**Films that contain sulfur: electron affinity, ionisation energy and minimum direct gap**

Values of electron affinity, ionisation energy and minimum direct gap for 13 films that contain sulfur follow. They were calculated with HSE06 in VASP 6.6.1. Structures were relaxed beforehand with PBE.

```
crystal          crystal structure                    film  electron affinity (eV)  ionisation energy (eV)  minimum direct gap (eV)
Ge3TeSeS(010)                   Cm                   6.0 Å                    4.09                    5.41                      1.5
CdS(10-10)                  P6_3mc                   7.3 Å                    4.09                    6.43                      2.3
ZnAlInS4(11-20)                R3m                   7.9 Å                    4.00                    6.46                      2.5
SiS2(110)                        –  14 Å, S at the surface                    3.98                    7.52                      3.6
Ge5Te3SeS(010)                  Cm                   4.1 Å                    3.79                    5.23                      1.5
Cd2SeS(11-20)                 P3m1                   6.4 Å                    3.77                    6.54                      2.8
Sn2SeS(11-20)                 R-3m                   8.4 Å                    3.56                    5.02                      1.6
BeS(110)               zinc blende                  12.1 Å                    3.45                    7.16                      4.4
SnPbTeS(010)                    Cm                   4.4 Å                    3.29                    5.10                      2.0
ScCuS2(11-20)                 P3m1                   3.8 Å                    3.27                    6.05                      2.8
Pb2SeS(11-20)                 R-3m                   8.6 Å                    3.23                    5.11                      2.0
Zn2SeS(11-20)                 P3m1                   5.9 Å                    3.19                    6.72                      3.5
BaS(110)                 rock salt                  11.4 Å                    1.76                    4.31                      2.5
```

Where the minimum direct gap is larger, the ionisation energy is mostly higher as well. BaS(110) is an exception: its minimum direct gap is larger than that of Ge3TeSeS(010) (2.5 eV against 1.5 eV), yet its ionisation energy is lower (4.31 eV against 5.41 eV). Mean minimum direct gap: 1.7 eV for the 3 crystals that contain tellurium, 2.8 eV for the rest.